For 11 crystals of space group Cmmm I calculated the mean nearest-neighbour distance, transverse speed of sound, formation energy and maximum zone-centre phonon frequency without LO shift with PET-OMat-S, using UPET 0.3.1, and collected the results in the table below.

| crystal | mean nearest-neighbour distance (Å) | transverse speed of sound (km/s) | formation energy (eV/atom) | max. phonon at Γ, no LO shift (cm⁻¹) |
|---|---|---|---|---|
| Mg3PbSe2S2 | 2.71 | 2.618 | -1.0415 | 278 |
| Cu3Ru | 2.48 | 2.646 | 0.1709 | 260 |
| VW3 | 2.68 | 2.618 | -0.0488 | 269 |
| HfTi2CrN4 | 2.13 | 4.204 | -1.4308 | 615 |
| Mg3FeB8 | 1.96 | 6.412 | -0.1098 | 876 |
| Zr2InCdNi | 2.69 | 2.392 | -0.3051 | 256 |
| Mn2Co2N | 1.90 | 3.367 | -0.1196 | 559 |
| YInN2 | 2.37 | 3.483 | -0.7648 | 527 |
| HfNbCo4Si4 | 2.35 | 3.533 | -0.6564 | 516 |
| In3CoNi2 | 2.61 | 2.387 | -0.0962 | 244 |
| Al6Ni2CuPt3 | 2.60 | 2.195 | -0.7276 | 382 |

The transverse speed of sound ranges from 2.195 km/s for Al6Ni2CuPt3 up to 6.412 km/s for Mg3FeB8. There is a general tendency for the maximum zone-centre phonon frequency without LO shift to be higher when the transverse speed of sound is higher, but it is a tendency, not a strict rule. Cu3Ru and Al6Ni2CuPt3 go against the trend. The transverse speed of sound is higher for Cu3Ru (2.646 km/s versus 2.195 km/s), but the maximum zone-centre phonon frequency without LO shift of Cu3Ru (260 cm⁻¹) is lower than that of Al6Ni2CuPt3 (382 cm⁻¹). HfNbCo4Si4 and Mn2Co2N are also an exception. The transverse speed of sound of HfNbCo4Si4 (3.533 km/s) is higher than that of Mn2Co2N (3.367 km/s), and still the maximum zone-centre phonon frequency without LO shift of HfNbCo4Si4 (516 cm⁻¹) is lower than the 559 cm⁻¹ of Mn2Co2N. Splitting the table helps here: 3 crystals contain nickel, with a mean transverse speed of sound of 2.325 km/s, while the others average 3.610 km/s.